### Survey of bulk modulus and shear modulus across crystals of space group Pm

Below are 13 crystals of space group Pm. For each, the bulk modulus and shear modulus were calculated with PET-OMat-S, using UPET 0.3.1.

```
crystal	bulk modulus (GPa)	shear modulus (GPa)
Hf3W3Mo2N8	318.31	191.28
Ta4Nb3MoC6	263.66	118.71
Al4NiPtIr2	180.12	76.04
Ni4Pt3RuSi8	170.79	59.46
NiIrSiGe	164.93	72.20
Zr2PtWSi4	151.89	58.75
Si5GeP2N6	146.06	69.66
Pd5Pt3Si4Ge4	139.21	51.19
Co2Ag2SiGe3	97.32	33.64
Al2Ga2SbN3	96.95	52.56
AlGa2As3	61.74	39.27
In8Sb5As3	39.58	20.81
Sb2Te2Se	13.14	7.41
```

Of all entries, Hf3W3Mo2N8 has the highest bulk modulus (318.31 GPa). At the other end stands Sb2Te2Se, with 13.14 GPa. Crystals with a higher bulk modulus tend to have a higher shear modulus as well. The rule is not strict. Ni4Pt3RuSi8 is an exception. Its bulk modulus is higher than that of NiIrSiGe (170.79 GPa against 164.93 GPa). Yet its shear modulus, 59.46 GPa, is lower than that of NiIrSiGe, 72.20 GPa. We may divide the table into two groups. The 3 crystals that contain antimony have a mean bulk modulus of 49.89 GPa. The others have one of 169.40 GPa.